We calculated the Young's modulus, minimum optical phonon frequency and elastic constant C44 of 17 crystals that contain hydrogen with PET-MAD-S 1.6, using UPET. The table collects the results.

| crystal | structure | Young's modulus (GPa) | min. optical phonon at Γ (cm⁻¹) | C44 (GPa) |
|---|---|---|---|---|
| InBH4S | F-43m | 5.6 | 129.8 | 1.59 |
| CsNaGeH6 | F-43m | 11.6 | 111.4 | 6.74 |
| KHBr2 | I4/mcm | 20.1 | 38.9 | 5.96 |
| Rb3SiH7 | P4/mbm | 22.2 | 30.0 | 8.05 |
| KHCl2 | I4/mcm | 24.8 | 74.2 | 7.37 |
| Na3SiH7 | P4/mbm | 34.9 | -227.9 | 14.18 |
| Rb2KScH6 | Fm-3m | 39.3 | 69.4 | 13.35 |
| PdSnH6 | R-3 | 42.2 | 153.8 | 14.97 |
| BaPH | R3m | 54.2 | 140.2 | 29.17 |
| Li2AgHF2 | P-3m1 | 54.5 | 75.3 | 6.54 |
| InH2F | P4/mmm | 71.6 | 80.0 | 9.43 |
| LiPbH3 | cubic perovskite | 78.1 | -368.6 | 29.73 |
| YZrHCl | R3m | 93.1 | 86.5 | 37.23 |
| Al2GaH9 | P-3m1 | 107.3 | 204.4 | 56.89 |
| GaH2F | P4/mmm | 120.0 | 131.1 | 29.25 |
| ScTiH4 | R-3m | 162.4 | 215.0 | 57.97 |
| LuH2 | fluorite | 200.5 | 1085.8 | 96.45 |

Crystals with a higher Young's modulus mostly have a higher elastic constant C44 too. Compare Li2AgHF2 and Na3SiH7. The Young's modulus of Li2AgHF2 is higher, 54.5 GPa against 34.9 GPa, but its elastic constant C44 is lower: 6.54 GPa against 14.18 GPa. A further exception is InH2F compared with PdSnH6. By Young's modulus, InH2F comes out ahead with 71.6 GPa against 42.2 GPa. Its elastic constant C44 is nonetheless lower, 9.43 GPa against 14.97 GPa. One thing to read off this table: a negative frequency here is an imaginary frequency written with a minus sign. Where one appears, the structure is not stable in this form.